**Films that contain cobalt compared by minimum direct gap, ionisation energy, surface energy and electron affinity**

The following table gives calculated minimum direct gap, ionisation energy, surface energy and electron affinity for 10 films that contain cobalt. The calculations used PBEsol and were carried out in GPAW.

```
crystal            crystal structure    film  minimum direct gap (eV)  ionisation energy (eV)  surface energy (J/m²)  electron affinity (eV)
CoAs2(010)                    P2_1/c   5.8 Å                     0.34                    4.93                    1.4                    4.70
Co2SbAsSe2(001)                 P2_1  11.6 Å                     0.24                    4.81                    1.1                    4.63
NbCo2SbS2(100)                Pmn2_1   3.6 Å                     0.32                    4.82                    0.9                    4.61
Hf2CoAuSn2(11-20)                R3m   4.4 Å                     0.16                    4.20                    1.7                    4.05
Hf2CoCuGe2(11-20)                R3m   4.1 Å                     0.20                    4.10                    2.1                    3.93
ZrCoBi(110)             half-Heusler   4.3 Å                     0.42                    3.98                    1.6                    3.83
NaCo2AgO4(010)                  C2/m   5.7 Å                     0.24                    3.73                    1.5                    3.54
Y2CoAgSb2(11-20)                 R3m   4.6 Å                     0.19                    3.55                    1.1                    3.39
ScCoTe(110)             half-Heusler   4.2 Å                     0.21                    3.51                    1.3                    3.31
AlCoO3(0001)                     R-3   4.3 Å                     0.95                    3.84                    1.9                    2.93
```

The largest minimum direct gap in the table belongs to AlCoO3(0001), and the smallest minimum direct gap belongs to Hf2CoAuSn2(11-20). Knowing the ionisation energy of a crystal in this set does not tell you much about its minimum direct gap.